Calculated Fermi velocity and lattice parameter a for crystals with the Heusler structure

This table reports calculated Fermi velocity and lattice parameter a for 12 crystals with the Heusler structure. The calculations used vdW-DF-C09 in SIESTA 5.4.2.

\begin{tabular}{lrr}
\hline
crystal & mean Fermi velocity (×10⁵ m/s) & a (Å) \\
\hline
MnAlCo2 & 1.51 & 5.646 \\
TiInNi2 & 2.91 & 6.054 \\
LuMnRh2 & 3.10 & 6.323 \\
TiAlNi2 & 3.12 & 5.851 \\
TiZnNi2 & 3.58 & 5.796 \\
Ta2RuRe & 4.62 & 6.324 \\
MnAlCu2 & 7.35 & 5.839 \\
InNi2Sn & 7.94 & 6.268 \\
YInAu2 & 8.50 & 6.899 \\
LiMg2Zn & 11.22 & 6.561 \\
MgAlAg2 & 13.53 & 6.466 \\
MgZnAg2 & 13.75 & 6.386 \\
\hline
\end{tabular}

The smallest lattice parameter a in the table is that of MnAlCo2 (5.646 Å), and the largest lattice parameter a is that of YInAu2 (6.899 Å). For the majority of entries, a higher Fermi velocity is accompanied by a larger lattice parameter a. MnAlCu2 and LuMnRh2 run counter to this trend. The Fermi velocity is 7.35 ×10⁵ m/s for MnAlCu2 and 3.10 ×10⁵ m/s for LuMnRh2, whereas the lattice parameter a is 5.839 Å and 6.323 Å, so that the lattice parameter a of MnAlCu2 is smaller despite its higher Fermi velocity. A similar departure occurs for TiZnNi2 and TiInNi2. Although TiZnNi2 has the higher Fermi velocity (3.58 ×10⁵ m/s, compared with 2.91 ×10⁵ m/s for TiInNi2), the lattice parameter a of TiZnNi2 is smaller, at 5.796 Å against 6.054 Å. For the 3 crystals that contain titanium, the lattice parameter a averages 5.900 Å. The other crystals average 6.301 Å.